Using LDA in Quantum ESPRESSO, we calculated the densities of states near the Fermi level of 11 crystals of three elements, and the results are collected in the table below. The crystal structures had already been relaxed with PBE before these calculations were made. The mean atomic mass is given by the formula of each crystal, not by the calculations.

<table>
<tr><th>crystal</th><th>structure</th><th>DOS within 0.2 eV of the Fermi level (states/eV per atom)</th><th>mean atomic mass (u)</th></tr>
<tr><td>Ba2SbI</td><td>P4/mmm</td><td>0.18</td><td>130.8</td></tr>
<tr><td>Ba2CuTe3</td><td>P-6</td><td>0.95</td><td>120.2</td></tr>
<tr><td>In4As3N</td><td>R3m</td><td>0.12</td><td>87.3</td></tr>
<tr><td>TaNbSi2</td><td>P4/mmm</td><td>0.66</td><td>82.5</td></tr>
<tr><td>NiIrSi2</td><td>Pmc2_1</td><td>0.34</td><td>76.8</td></tr>
<tr><td>Ni3PtSi4</td><td>R3</td><td>0.40</td><td>60.4</td></tr>
<tr><td>Cr6AlSi</td><td>Pm-3</td><td>0.73</td><td>45.9</td></tr>
<tr><td>TiNbSi4</td><td>F222</td><td>0.26</td><td>42.2</td></tr>
<tr><td>Ti3InN4</td><td>Pm-3m</td><td>0.50</td><td>39.3</td></tr>
<tr><td>Co2MoB4</td><td>Immm</td><td>0.27</td><td>36.7</td></tr>
<tr><td>CrMoB4</td><td>P6/mmm</td><td>0.67</td><td>31.9</td></tr>
</table>

The density of states near the Fermi level spans the range from 0.12 states/eV per atom for In4As3N to 0.95 states/eV per atom for Ba2CuTe3. As far as this table goes, the mean atomic mass and the density of states near the Fermi level seem to be unrelated.